The table lists the shear modulus, bulk modulus and density of 14 crystals that contain tin, as calculated with rigid-ion Morse in LAMMPS.

\begin{tabular}{lrrrr}
\hline
crystal & structure & shear modulus (GPa) & bulk modulus (GPa) & density (g/cm³) \\
\hline
TiSiSnO6 & P1 & 33.99 & 59 & 3.5 \\
Ca2SiGeSn2O10 & C2 & 45.56 & 115 & 4.7 \\
Zn4SiSnO8 & I-4 & 33.08 & 121 & 5.1 \\
SiSn3O8 & C2 & 62.02 & 156 & 5.7 \\
Ba2ZrSnO6 & P4/mmm & 97.80 & 166 & 6.7 \\
SnO2 & I4\_1/amd & 67.05 & 168 & 6.3 \\
Sr2ZrSnO6 & Amm2 & 97.37 & 168 & 5.7 \\
Ba2SrZr2SnO9 & Cmmm & 98.31 & 171 & 6.2 \\
MgGeSnO5 & Amm2 & 76.22 & 172 & 5.2 \\
SnO2 & Pbca & 95.16 & 189 & 6.7 \\
SiGe2SnO8 & P2 & 103.01 & 203 & 5.9 \\
Mg4SiGeSn2O12 & R3 & 99.93 & 206 & 5.1 \\
SiSn3O8 & P2 & 99.26 & 215 & 6.5 \\
ZrTiSiSnO8 & P-1 & 122.18 & 252 & 5.3 \\
\hline
\end{tabular}

Crystals with a higher shear modulus mostly have a higher bulk modulus as well. Not all crystals follow this pattern. For Ba2ZrSnO6, the shear modulus is 97.80 GPa and thus higher than the 76.22 GPa of MgGeSnO5, while the bulk modulus of Ba2ZrSnO6 (166 GPa) is lower than that of MgGeSnO5 (172 GPa).